Computed Debye temperature, Grüneisen parameter, density of states near the Fermi level and c-axis product of resistivity and mean free path of crystals of space group I4/mmm

The table contains 6 crystals of space group I4/mmm together with their Debye temperature, Grüneisen parameter, density of states near the Fermi level and c-axis product of resistivity and mean free path, which were calculated with PBEsol in VASP.

```
crystal   elastic Debye temperature (K)  Grüneisen parameter at 300 K  DOS within 0.2 eV of the Fermi level (states/eV per atom)  c-axis product of resistivity and mean free path (×10⁻¹⁶ Ω m²)
Zr2HfC3                          635.17                         1.556                                                       0.14                                                          32.364
LiCu2P2                          406.75                         1.821                                                       0.19                                                          16.397
YAu2                             220.45                         2.233                                                       0.36                                                          13.778
CaPd2As2                         260.95                         2.273                                                       0.36                                                          10.306
CaNi2P2                          541.34                         1.860                                                       0.43                                                           9.730
YOs2Si2                          379.15                         1.491                                                       0.57                                                           8.768
```

At the top end, the density of states near the Fermi level of YOs2Si2 was 0.57 states/eV per atom. At the bottom end was Zr2HfC3, with a density of states near the Fermi level of 0.14 states/eV per atom. Crystals with a higher density of states near the Fermi level tended to have a smaller c-axis product of resistivity and mean free path.